Results for crystals that contain silicon: minimum optical phonon frequency, volume per atom and maximum zone-centre phonon frequency without LO shift

Below are 16 crystals that contain silicon with their minimum optical phonon frequency, volume per atom and maximum zone-centre phonon frequency without LO shift, as calculated in UPET with PET-OMat-S.

```
crystal            min. optical phonon at Γ (cm⁻¹)  volume per atom (Å³)  max. phonon at Γ, no LO shift (cm⁻¹)
Mn2MoSi (Heusler)                            168.6                  12.1                                 320.0
Hf3SiO4 (Imm2)                              -198.2                  12.7                                 464.3
MnWSi2 (Amm2)                                182.5                  13.1                                 512.6
SiO2 (P6_422)                                -27.8                  14.0                                1166.7
NbNiSi2 (Pmm2)                                25.9                  14.1                                 441.7
Ta2V2Si7Ge (Imm2)                            120.5                  14.2                                 347.4
Co4SiGe7 (C2)                                110.2                  14.4                                 289.7
CoPtRuSi6 (P3m1)                              62.1                  14.8                                 362.2
Pd2SiGe (Pmma)                                23.2                  15.3                                 286.0
Ta3Si4Ge2 (C222)                              97.5                  15.3                                 391.8
HfTi3Si4Ge4 (C2)                              80.1                  15.7                                 363.3
Si4Ge3Sn2C3 (Cm)                              44.6                  17.3                                 691.6
WSi2GeO8 (P3m1)                             -145.9                  21.1                                1191.1
Si4GeSn2C (Pm)                                54.9                  21.4                                 616.6
SiGe4 (I-4m2)                                 64.2                  23.1                                 385.6
SiPb3 (P6_3mc)                                11.3                  36.7                                 264.2
```

The largest volume per atom in the table belongs to SiPb3 (36.7 Å³), the smallest volume per atom to Mn2MoSi (12.1 Å³). We see no clear connection between the minimum optical phonon frequency and the volume per atom here.

A negative value in the phonon table marks an imaginary frequency, which means the structure is not stable in this form.